The table below lists the density, transverse speed of sound and shear modulus of 11 crystals of space group P6_3/mmc, calculated with PET-OMAD-S in UPET.

| crystal | density (g/cm³) | transverse speed of sound (km/s) | shear modulus (GPa) |
|---|---|---|---|
| Li3N | 1.7 | 5.464 | 51.3 |
| MgGa2P2 | 3.9 | 3.215 | 40.7 |
| MgScGe | 4.2 | 3.197 | 43.3 |
| KZnP | 3.2 | 2.919 | 26.9 |
| BaLiP | 3.9 | 2.675 | 28.0 |
| KZnAs | 3.8 | 2.449 | 23.1 |
| KZnSb | 4.1 | 2.187 | 19.7 |
| BaMg2 | 3.2 | 1.804 | 10.3 |
| KHgAs | 5.9 | 1.712 | 17.4 |
| GaSn2N | 7.1 | 1.696 | 20.5 |
| KNa2 | 1.0 | 1.274 | 1.6 |

The upper end of the transverse speed of sound range was 5.464 km/s, for Li3N. The lower end was 1.274 km/s, for KNa2. A higher transverse speed of sound mostly went together with a higher shear modulus. BaMg2 and GaSn2N went against this trend. BaMg2 had the higher transverse speed of sound of the two (1.804 km/s against 1.696 km/s), yet its shear modulus was lower: 10.3 GPa against 20.5 GPa. For KZnP 2.919 km/s, KZnAs 2.449 km/s, KZnSb 2.187 km/s, with one element moving down its group, each step gave a lower transverse speed of sound.